Table of minimum direct gap and maximum zone-centre phonon frequency without LO shift for crystals of space group P4/mmm

For this table I ran GPAW with PBE on 10 crystals of space group P4/mmm and took their minimum direct gap and maximum zone-centre phonon frequency without LO shift from the output.

<table>
<tr><th>crystal</th><th>minimum direct gap (eV)</th><th>max. phonon at Γ, no LO shift (cm⁻¹)</th></tr>
<tr><td>Li6BiAs</td><td>0.6</td><td>402.95</td></tr>
<tr><td>CaTiTeO2</td><td>0.9</td><td>357.09</td></tr>
<tr><td>ZrPbSeO2</td><td>1.1</td><td>368.14</td></tr>
<tr><td>NaCuCl2</td><td>1.2</td><td>256.85</td></tr>
<tr><td>RbPbIBr2</td><td>1.4</td><td>81.81</td></tr>
<tr><td>ZrTiGe2O6</td><td>1.5</td><td>780.47</td></tr>
<tr><td>Cs2PdCl4</td><td>1.7</td><td>304.15</td></tr>
<tr><td>Sr2InAgO4</td><td>1.7</td><td>715.17</td></tr>
<tr><td>SrMgBr4</td><td>2.0</td><td>179.41</td></tr>
<tr><td>CaHfSO2</td><td>2.8</td><td>567.27</td></tr>
</table>

I get the highest maximum zone-centre phonon frequency without LO shift for ZrTiGe2O6 (780.47 cm⁻¹) and the lowest maximum zone-centre phonon frequency without LO shift for RbPbIBr2 (81.81 cm⁻¹). I looked for a trend between minimum direct gap and maximum zone-centre phonon frequency without LO shift, but the values look scattered. The 5 crystals that contain oxygen have a mean maximum zone-centre phonon frequency without LO shift of 557.63 cm⁻¹. For the others it is 245.03 cm⁻¹.